# Computed basal-plane product of resistivity and mean free path and lattice parameter a for crystals of the CdI2 type

For 14 crystals of the CdI2 type, the basal-plane product of resistivity and mean free path and lattice parameter a were calculated with PBE+D3(BJ). The calculations were performed with VASP, and the results are collected in the table.

\begin{tabular}{lrr}
\hline
crystal & basal-plane product of resistivity and mean free path (×10⁻¹⁶ Ω m²) & a (Å) \\
\hline
VS2 & 9.9 & 3.1387 \\
NbS2 & 10.2 & 3.3180 \\
RhTe2 & 10.3 & 3.9103 \\
IrTe2 & 10.7 & 3.9384 \\
TaSe2 & 11.3 & 3.4402 \\
NiTe2 & 12.2 & 3.8397 \\
NbTe2 & 12.7 & 3.6313 \\
PtTe2 & 14.9 & 4.0518 \\
TiTe2 & 15.9 & 3.6962 \\
VTe2 & 16.6 & 3.5744 \\
TiSe2 & 25.1 & 3.4810 \\
PtSe2 & 26.6 & 3.7717 \\
GeSe2 & 43.8 & 3.6049 \\
TiS2 & 61.3 & 3.3551 \\
\hline
\end{tabular}

For the crystals in the table, the lattice parameter a gives no clear indication of the basal-plane product of resistivity and mean free path. NbTe2 and GeSe2 have nearly the same lattice parameter a (3.6313 Å and 3.6049 Å), but their basal-plane products of resistivity and mean free path differ clearly (12.7 ×10⁻¹⁶ Ω m² and 43.8 ×10⁻¹⁶ Ω m²).